Bulk modulus, Young's modulus, volume per atom and minimum direct gap of crystals of space group Cmmm: calculated values

In the table, calculated values of the bulk modulus, Young's modulus, volume per atom and minimum direct gap are given for 12 crystals of space group Cmmm. The calculations were performed with VASP at the PBE level.

```
crystal    bulk modulus (GPa)  Young's modulus (GPa)  volume per atom (Å³)  minimum direct gap (eV)
Sr3CaSe4                   43                  69.17                  30.1                    2.186
LiInO2                     69                  50.40                  13.7                    1.401
Mg5ZnS6                    76                 124.62                  17.6                    1.591
Mg3GeO4                   139                 197.19                  10.7                    2.265
TaSbO4                    150                 165.27                  13.8                    1.020
LaTaO4                    152                 149.59                  15.0                    2.708
SnTeO4                    155                 170.71                  13.8                    1.696
NbGaO4                    178                 235.82                  11.3                    1.590
Sc2GaInN4                 178                 287.29                  11.6                    0.465
Sc4AlInN6                 197                 335.61                  11.4                    0.505
HfSi2SnO8                 231                 320.48                  10.3                    2.567
ZrSiO4                    231                 309.00                  10.5                    1.401
```

For the crystals listed, the minimum direct gap does not follow the Young's modulus in any evident way. The extremes of the minimum direct gap are given by LaTaO4 with 2.708 eV at the upper end and by Sc2GaInN4 with 0.465 eV at the lower end.